**Computed values for point defects in crystals that contain oxygen: maximum shift of a host atom, outward shift of the neighbours and maximum gap near the Fermi level**

Below, the maximum shift of a host atom, outward shift of the neighbours and maximum gap near the Fermi level of 14 point defects in crystals that contain oxygen are shown. These values were obtained from r2SCAN calculations in the unnamed plane-wave code.

```
crystal    crystal structure                                               defect  max. shift of a host atom (Å)  mean outward shift of neighbours (Å)  max. gap near the Fermi level (eV)
LiAlO2                  R-3m                         Li vacancy, cell of 63 atoms                           0.09                                  0.05                                7.48
Si3GeO8                 Cmmm                  Si-on-Ge antisite, cell of 48 atoms                           0.08                                 −0.07                                5.00
Al3GaO6                   R3           Al vacancy (site 3 of 3), cell of 39 atoms                           0.39                                  0.17                                4.75
AlGa3O6                   R3                  Ga-on-Al antisite, cell of 40 atoms                           0.06                                  0.05                                4.12
ScZrTaO6              P4_2nm                  Sc-on-Zr antisite, cell of 36 atoms                           0.06                                  0.01                                3.92
Si3SnO8                 C2/m  O vacancy (next to 2 Si and 1 Sn), cell of 47 atoms                           0.43                                 −0.06                                3.90
Mg3Zn2O5                R-3m    Zn-on-Mg antisite (site 1 of 2), cell of 40 atoms                           0.02                                  0.02                                3.16
ZrO2                  Pca2_1            O vacancy (3-fold site), cell of 23 atoms                           0.08                                  0.01                                2.90
SrSc2O4                 Cmcm                         Sc vacancy, cell of 41 atoms                           0.33                                  0.16                                2.50
ZrHfTi2O8                 Cm           Ti vacancy (site 1 of 2), cell of 35 atoms                           0.45                                  0.09                                1.75
ZnCdSn2O6                 R3                  Sn-on-Zn antisite, cell of 40 atoms                           0.20                                  0.10                                1.51
Mg2Zn5O7                 R3m    Zn-on-Mg antisite (site 1 of 2), cell of 42 atoms                           0.03                                  0.01                                1.44
LiCrSi2O6               C2/c                  Si-on-Cr antisite, cell of 40 atoms                           0.26                                 −0.19                                1.24
Sr2FeO3                 Immm                         Fe vacancy, cell of 29 atoms                           0.29                                  0.25                                0.63
```

A clear link between maximum shift of a host atom and maximum gap near the Fermi level is not seen here. Of all entries, the maximum gap near the Fermi level of the Li vacancy in LiAlO2 is largest (7.48 eV). That of the Fe vacancy in Sr2FeO3 is smallest (0.63 eV).